Point defects in crystals that contain antimony and their defect formation energy, maximum shift of a host atom and outward shift of the neighbours

The calculations used MACE-MPA-0 in MACE and cover 14 point defects in crystals that contain antimony. For each, the table gives the defect formation energy, maximum shift of a host atom and outward shift of the neighbours.

```
crystal	crystal structure	defect	defect formation energy (eV)	max. shift of a host atom (Å)	mean outward shift of neighbours (Å)
AlInSbP	P-4m2	P vacancy (next to 4 Al), cell of 31 atoms	3.08	0.48	-0.393
MnPtSb	half-Heusler	Mn vacancy, cell of 23 atoms	0.77	0.06	0.064
InAlSb2	R3m	Al-on-In antisite, cell of 28 atoms	-0.13	0.14	-0.135
Li3Sb	Fm-3m	Li vacancy (next to 8 Li), cell of 63 atoms	0.43	0.16	-0.162
In4Sb3As	R3m	In vacancy (site 4 of 4), cell of 31 atoms	1.45	0.36	-0.361
AlGaSbP	R3m	P vacancy, cell of 27 atoms	2.23	1.72	-0.433
Ba2SbI	P3m1	Sb-on-I antisite, cell of 36 atoms	2.60	0.26	-0.216
InBiSbAs	R3m	Bi-on-As antisite, cell of 28 atoms	0.03	0.30	0.234
Ga2In2Sb3As	Cm	In-on-Ga antisite (next to 1 As and 3 Sb), cell of 32 atoms	0.12	0.14	0.134
GaInSbP	P3m1	In-on-Sb antisite, cell of 36 atoms	0.98	0.13	-0.018
LaSb	rock salt	La vacancy, cell of 31 atoms	2.57	0.06	0.057
AlInSbAs	Pmm2	Sb vacancy, cell of 31 atoms	2.00	0.66	-0.572
AlGa2InSb4	Pmm2	In-on-Ga antisite (site 2 of 2), cell of 32 atoms	0.14	0.13	0.122
GaIn2SbAs2	P3m1	In vacancy (site 4 of 4), cell of 35 atoms	1.08	0.53	-0.478
```

Separating the 3 crystals that contain phosphorus from the rest gives mean maximum shift of a host atom values of 0.78 Å and 0.25 Å, respectively. There is a tendency for the outward shift of the neighbours to be smaller where the maximum shift of a host atom is larger. The Bi-on-As antisite in InBiSbAs and the In-on-Sb antisite in GaInSbP run against this tendency. The Bi-on-As antisite in InBiSbAs has the larger maximum shift of a host atom of the two (0.30 Å against 0.13 Å), yet its outward shift of the neighbours is larger (0.234 Å against -0.018 Å).

Only neutral defects are treated. The energies assume that atoms are exchanged with the pure elements.